The minimum direct gaps of crystals of two elements

Using PBE in CP2K, we calculated the minimum direct gaps of 14 crystals of two elements, and the results are collected in the table below. Each structure had first been relaxed with PBEsol, a separate method from that used for the calculations themselves. The mean atomic mass in the table is not a calculated result, but follows directly from each formula.

```
crystal  structure  minimum direct gap (eV)  mean atomic mass (u)
Na2S      P6_3/mmc                    1.772                    26
Si9Sn         Imm2                    0.430                    37
ZrO2      P4_2/nmc                    4.236                    41
CuP2        P2_1/c                    0.857                    42
FeSi         P2_13                    0.178                    42
Ga4C3         R-3m                    1.243                    45
Y2O3          R-3c                    4.720                    45
SnO2          Pbcn                    1.135                    50
Sr3P4         Fdd2                    1.138                    55
Sb2O3         Pccn                    1.870                    58
OsSi         P2_13                    0.588                   109
HfSe2       P2_1/c                    0.865                   112
IrAs2       P2_1/c                    1.078                   114
RuTe2         Pnnm                    1.050                   119
```

No crystal in the table has a minimum direct gap above that of Y2O3, which comes to 4.720 eV, and none falls below that of FeSi, at 0.178 eV. In this table, the mean atomic mass does not rise or fall in any consistent way with the minimum direct gap. With a minimum direct gap of 0.857 eV, CuP2 nearly matches HfSe2 at 0.865 eV, yet the two part company on mean atomic mass, with 42 u and 112 u. The 4 crystals that contain oxygen have a mean minimum direct gap of 2.990 eV, against 0.920 eV for the rest.